The rows hold 11 point defects in crystals that contain silver. Their outward shift of the neighbours, maximum shift of a host atom and defect formation energy are calculated values, obtained with MACE-MPA-0+D3(BJ) in MACE 0.3.16.

| crystal | crystal structure | defect | mean outward shift of neighbours (Å) | max. shift of a host atom (Å) | defect formation energy (eV) |
|---|---|---|---|---|---|
| LiTa2AgO6 | R3 | O vacancy (4-fold site), cell of 39 atoms | -0.064 | 0.60 | 5.1 |
| CsAgO | I4/mmm | O vacancy, cell of 35 atoms | -0.101 | 0.14 | 3.3 |
| Na3AgS2 | Ibam | Ag-on-Na antisite (site 1 of 2), cell of 24 atoms | -0.068 | 0.11 | 1.9 |
| AgCl | rock salt | Cl vacancy, cell of 31 atoms | -0.691 | 0.69 | 0.9 |
| AgGaS2 | I-42d | Ag vacancy, cell of 31 atoms | -0.172 | 0.19 | 0.7 |
| AgSbBr4 | P2/m | Ag vacancy, cell of 23 atoms | 0.027 | 0.10 | 0.3 |
| In2CuAgSe4 | I-4 | Ag vacancy, cell of 31 atoms | -0.250 | 0.25 | 0.2 |
| Ga2CuAgSe4 | I-4 | Ag vacancy, cell of 31 atoms | -0.246 | 0.25 | 0.2 |
| Al2CuAgSe4 | I-4 | Cu vacancy, cell of 31 atoms | -0.112 | 0.14 | -0.1 |
| CuAg3I4 | P-43m | Cu vacancy, cell of 31 atoms | -0.095 | 0.10 | -0.2 |
| AgCNO | Cmcm | N vacancy, cell of 31 atoms | -0.633 | 1.43 | -1.6 |

Where the maximum shift of a host atom is larger, the outward shift of the neighbours is mostly smaller. The O vacancy in LiTa2AgO6 breaks the tendency. With 0.60 Å, its maximum shift of a host atom is larger than the 0.14 Å of the Cu vacancy in Al2CuAgSe4. Its outward shift of the neighbours of -0.064 Å is larger than the -0.112 Å of the Cu vacancy in Al2CuAgSe4. Split the table. The 3 crystals that contain oxygen average 0.72 Å in maximum shift of a host atom, the remaining ones 0.23 Å. Defects are treated as neutral. Atoms are exchanged with the pure elements, and the energies refer to that.